Here we look at 18 crystals of space group Cmm2 that contain oxygen. Their volume per atom, net spin moment per atom and formation energy were calculated with PBE+U in VASP 6.6.1 and are given in the table. The mean atomic mass in the table is not a result of the calculations. It follows directly from the formula.

\begin{tabular}{lrrrr}
\hline
crystal & mean atomic mass (u) & volume per atom (Å³) & net moment per atom (μB) & formation energy (eV/atom) \\
\hline
Fe2CoMo3O12 & 36 & 11.2 & 0.167 & -1.855 \\
NaV2CrO6 & 27 & 13.6 & 0.500 & -2.249 \\
Ba3TiMn2O9 & 48 & 12.9 & 0.414 & -2.772 \\
ZrMn4Sn5O15 & 46 & 13.8 & 0.640 & -1.949 \\
Ba2CaMn3O9 & 42 & 12.6 & 0.611 & -2.399 \\
LiCr2SbO6 & 33 & 12.6 & 0.400 & -1.895 \\
VFe2As3O12 & 32 & 10.2 & 0.111 & -1.773 \\
ZrCr4Sn5O15 & 45 & 13.3 & 0.324 & -1.983 \\
ZrCr4Pb5O15 & 63 & 13.2 & 0.000 & -1.979 \\
SrGdAl3O7 & 36 & 13.5 & 0.583 & -3.556 \\
LiMn2AsO6 & 29 & 11.1 & 0.600 & -1.624 \\
Nb2VCoO8 & 35 & 11.5 & 0.000 & -2.579 \\
SrYV3O7 & 37 & 15.1 & 0.000 & -2.800 \\
BaYCr3O7 & 41 & 14.7 & 0.750 & -2.539 \\
Ta2CoPb3O9 & 79 & 13.8 & 0.200 & -2.322 \\
LaCr3CdO7 & 43 & 14.2 & 0.750 & -2.172 \\
TiV4Pb5O15 & 61 & 14.4 & 0.000 & -2.241 \\
SrLaFe3O7 & 42 & 15.2 & 0.417 & -2.428 \\
\hline
\end{tabular}

Among the crystals that contain lead, 3 in all, the mean net spin moment per atom is 0.067 μB, while the remaining crystals average 0.418 μB. Knowing the net spin moment per atom of a crystal here tells us little about its volume per atom.